The table below lists the surface energy and mean nearest-neighbour distance of 12 films with (11-20) faces, all calculated with PBEsol in Quantum ESPRESSO.

```
crystal,crystal structure,film,surface energy (J/m²),mean nearest-neighbour distance (Å)
B4PN3(11-20),P3m1,6.7 Å,0.48,1.5578
CrN(11-20),P6_3/mmc,4.0 Å,2.92,1.8845
Ga2AsN(11-20),R3m,7.1 Å,0.27,2.0438
ZrTi2WC4(11-20),R-3m,6.2 Å,3.36,2.0458
CsNbF6(11-20),R-3,12.0 Å,0.07,2.0475
Si4C(11-20),R3m,7.0 Å,0.98,2.0937
GaP(11-20),wurtzite,3.8 Å,0.67,2.2821
Li2Ag2BrCl3(11-20),R3m,3.8 Å,0.12,2.3674
NbMnAs2(11-20),P-3m1,6.8 Å,1.54,2.4798
AlIn2As3(11-20),P3m1,8.4 Å,0.57,2.5306
Pb2SeS(11-20),P3m1,7.6 Å,0.14,2.7237
BaPt(11-20),NiAs type,12.5 Å,0.74,2.8902
```

ZrTi2WC4(11-20) comes out with the highest surface energy, at 3.36 J/m², while CsNbF6(11-20) has the lowest surface energy, at 0.07 J/m². We see no clear connection between the surface energy and the mean nearest-neighbour distance here.